### Transverse speed of sound, volume per atom and Poisson's ratio of crystals that contain strontium

Using UPET 0.3.1, the transverse speed of sound, volume per atom and Poisson's ratio were calculated at the PET-OMat-S level for 11 crystals that contain strontium, and the values are summarised in the following table.

| crystal | structure | transverse speed of sound (km/s) | volume per atom (Å³) | Poisson's ratio |
|---|---|---|---|---|
| SrAlGa3 | I-4m2 | 1.875 | 21.7 | 0.34 |
| SrLaPd4Ge4 | P4/mmm | 1.972 | 20.1 | 0.34 |
| Sr2PdWO6 | Fm-3m | 2.743 | 13.7 | 0.32 |
| SrY2CoO5 | Immm | 3.144 | 13.6 | 0.29 |
| Sr4MnPdO6 | C2/m | 3.124 | 15.6 | 0.26 |
| SrSi2 | I4_1/amd | 3.193 | 23.0 | 0.24 |
| Sr2NbAlO6 | P4/mmm | 4.492 | 12.5 | 0.23 |
| Sr3HfMn2O9 | P4/mmm | 3.894 | 12.6 | 0.22 |
| SrZrN2 | R-3m | 4.202 | 14.7 | 0.21 |
| BaSrMn2O6 | Fm-3m | 3.711 | 12.3 | 0.21 |
| Ba2SrCaLi4Bi4 | C2/m | 1.936 | 30.8 | 0.20 |

Values of the volume per atom range from 12.3 Å³ for BaSrMn2O6 to 30.8 Å³ for Ba2SrCaLi4Bi4. The transverse speed of sound broadly decreases as the volume per atom increases across the table. The comparison of SrSi2 with Sr2PdWO6 runs counter to this trend. Although SrSi2 has the larger volume per atom of the two (23.0 Å³ against 13.7 Å³), its transverse speed of sound is higher (3.193 km/s against 2.743 km/s). Separating the table into the 6 crystals that contain oxygen and the others gives mean volumes per atom of 13.4 Å³ and 22.1 Å³ respectively.